Calculated density, volume per atom and density of states near the Fermi level of crystals of space group P3m1 that contain nitrogen

We calculated the density, volume per atom and density of states near the Fermi level of 10 crystals of space group P3m1 that contain nitrogen with PBEsol, using VASP, and collected the results in this table. Unlike the other columns, the mean atomic mass is simply worked out from each formula.

```
crystal     mean atomic mass (u)  density (g/cm³)  volume per atom (Å³)  DOS within 0.2 eV of the Fermi level (states/eV per atom)
HfW2CN2                    97.70           15.298                10.605                                                      0.433
TaRuN2                     77.51           10.522                12.232                                                      0.368
GaIn2SbN4                  59.64            6.551                15.119                                                      0.228
NbGaN2                     47.66            6.413                12.341                                                      0.397
In3As2N                    84.72            5.954                23.628                                                      0.132
AlIn2Sb2N                  85.69            5.559                25.595                                                      0.216
B3SbAs2N2                  41.51            5.417                12.723                                                      0.157
AlGa3As2N2                 51.75            5.258                16.342                                                      0.126
B3SbN2                     30.37            5.087                 9.914                                                      0.169
Al3InAsN3                  39.09            4.561                14.232                                                      0.115
```

In most cases, the crystals with a higher density also show a higher density of states near the Fermi level. In3As2N doesn't follow this tendency: its density is higher than that of B3SbN2 (5.954 g/cm³ against 5.087 g/cm³), yet its density of states near the Fermi level is lower (0.132 states/eV per atom against 0.169 states/eV per atom).

Some of these crystals exist only on paper, and calculations of this kind can't say whether all of them can be made.